### Calculated distance to the site's neighbours and change in volume per atom of point defects in crystals that contain oxygen

The table lists the distance to the site's neighbours and change in volume per atom of 14 point defects in crystals that contain oxygen. All values were calculated with MACE-MPA-0 in MACE.

| crystal | crystal structure | defect | mean distance to neighbours (Å) | change in volume (%) |
|---|---|---|---|---|
| HfSiO4 | F-43m | Ga-doped, cell of 24 atoms | 1.8362 | 4.745 |
| TiO2 | P2_1/c | 25% Nb | 2.0882 | 3.796 |
| Ba2LaCu3O7 | Pmmm | 14.3% N | 1.9691 | 3.112 |
| MgGa2O4 | Imma | In-doped, cell of 28 atoms | 2.1604 | 2.814 |
| MoPbO4 | I4_1/a | Nb-doped, cell of 24 atoms | 1.8998 | 1.703 |
| WMoO6 | P4mm | 4.17% N | 1.7623 | 1.111 |
| GeSn3O8 | Immm | Sb-doped, cell of 24 atoms | 2.0383 | 1.096 |
| SiGeN2O | P2_1 | Al-doped, cell of 30 atoms | 1.8267 | 1.071 |
| Mg3CuO4 | Pm-3m | Fe-doped, cell of 32 atoms | 2.1031 | 1.025 |
| BiFeO3 | R3c | Ti-doped, cell of 30 atoms | 2.0210 | 0.309 |
| SrHfO3 | Cmcm | 4.17% N | 2.0518 | 0.051 |
| MgZn5O6 | P-3m1 | 6.67% Al | 1.9618 | -0.130 |
| La2AlGaO6 | R-3 | Ge-doped, cell of 40 atoms | 1.9306 | -0.496 |
| CaBi2O4 | Imma | Sb-doped, cell of 28 atoms | 2.1878 | -0.852 |

The distance to the site's neighbours ranges from 1.7623 Å for WMoO6 with 4.17% N to 2.1878 Å for Sb-doped CaBi2O4. No clear tendency links the change in volume per atom to the distance to the site's neighbours here.